# Maximum shift of a host atom, outward shift of the neighbours and maximum gap near the Fermi level for a set of point defects in crystals that contain hafnium

Calculated with PBEsol in the unnamed code, the maximum shift of a host atom, outward shift of the neighbours and maximum gap near the Fermi level of 8 point defects in crystals that contain hafnium are collected in the table below.

| crystal | crystal structure | defect | max. shift of a host atom (Å) | mean outward shift of neighbours (Å) | max. gap near the Fermi level (eV) |
|---|---|---|---|---|---|
| Hf2SiSnO8 | I-4m2 | Hf-on-Sn antisite, cell of 48 atoms | 0.046 | -0.004 | 3.63 |
| Hf2AlPt2Sb | I-42d | Sb-on-Al antisite, cell of 24 atoms | 0.073 | 0.071 | 0.98 |
| HfTiPb2O6 | Pmm2 | Hf-on-Ti antisite, cell of 40 atoms | 0.136 | 0.095 | 2.32 |
| Sr2HfTiO6 | I4/m | Hf-on-Ti antisite, cell of 40 atoms | 0.141 | 0.077 | 2.96 |
| Hf3Se2S4 | – | S vacancy (site 2 of 2), sheet, cell of 26 atoms | 0.329 | 0.317 | 0.87 |
| HfSi7C8 | Pm | Si-on-C antisite (site 2 of 8), cell of 32 atoms | 0.351 | 0.242 | 0.44 |
| Ca4ZrHf3S12 | Pm | S vacancy (site 7 of 12), cell of 39 atoms | 0.355 | 0.345 | 0.48 |
| Hf2GeSnO8 | Immm | O vacancy (next to 1 Ge, 1 Hf and 1 Sn), cell of 35 atoms | 0.608 | 0.005 | 1.16 |

At the top of the maximum gap near the Fermi level range sits the Hf-on-Sn antisite in Hf2SiSnO8 with 3.63 eV. At the bottom is the Si-on-C antisite in HfSi7C8 with 0.44 eV. By and large, maximum gap near the Fermi level decreases as outward shift of the neighbours increases across these crystals. Against the tendency, the Hf-on-Ti antisite in HfTiPb2O6 shows a larger outward shift of the neighbours than the Sb-on-Al antisite in Hf2AlPt2Sb (0.095 Å vs. 0.071 Å), while its maximum gap near the Fermi level is larger (2.32 eV vs. 0.98 eV). Splitting the table, the 4 crystals that contain oxygen average 2.52 eV in maximum gap near the Fermi level, while the remaining ones average 0.69 eV.